**Carbon vacancies: outward shift of the neighbours, density of states near the Fermi level and maximum shift of a host atom**

Calculated outward shift of the neighbours, density of states near the Fermi level and maximum shift of a host atom of 14 carbon vacancies. Method PBEsol, program GPAW.

```
crystal	crystal structure	defect	mean outward shift of neighbours (Å)	DOS within 0.4 eV of the Fermi level (states/eV per atom)	max. shift of a host atom (Å)
Ti3AlC	Pm-3m	C vacancy, cell of 34 atoms	-0.055	0.75	0.1
Ta3WC2	P3m1	C vacancy (next to 6 Ta), cell of 23 atoms	0.019	0.47	0.0
NbC	rock salt	C vacancy, cell of 31 atoms	0.108	0.37	0.1
TaSiC2	R3m	C vacancy (next to 3 Si and 1 Ta), cell of 27 atoms	-0.088	0.36	0.4
TaNbW2C4	P3m1	C vacancy (next to 3 Nb and 3 W), cell of 31 atoms	0.068	0.35	0.1
ZrTa2C3	P-3m1	C vacancy (next to 3 Ta and 3 Zr), cell of 23 atoms	0.056	0.31	0.1
Ge5C	P3m1	C vacancy, cell of 23 atoms	-0.207	0.23	1.3
Si5C	P-6m2	C vacancy, cell of 35 atoms	-0.213	0.22	1.5
SiGeC	Imm2	C vacancy (next to 2 Ge and 2 Si), cell of 29 atoms	-0.153	0.20	0.3
SiGe5C2	P3m1	C vacancy (site 2 of 2), cell of 31 atoms	-0.282	0.20	1.4
Si2GeC	P3m1	C vacancy, cell of 35 atoms	-0.243	0.20	1.5
Si3C	P3m1	C vacancy, cell of 35 atoms	-0.235	0.18	1.5
SiGe2C	P3m1	C vacancy, cell of 35 atoms	-0.241	0.16	1.5
Si2Ge3C	Cm	C vacancy (next to 1 Ge and 3 Si), cell of 35 atoms	-0.175	0.13	1.3
```

Where maximum shift of a host atom is larger, density of states near the Fermi level is mostly lower. The C vacancy in Si5C and the C vacancy in Si2Ge3C go against this. The C vacancy in Si5C has the larger maximum shift of a host atom (1.5 Å against 1.3 Å) but a higher density of states near the Fermi level (0.22 states/eV per atom against 0.13 states/eV per atom). Crystals that contain silicon (8 of them) average 0.21 states/eV per atom in density of states near the Fermi level, against 0.41 states/eV per atom for the others.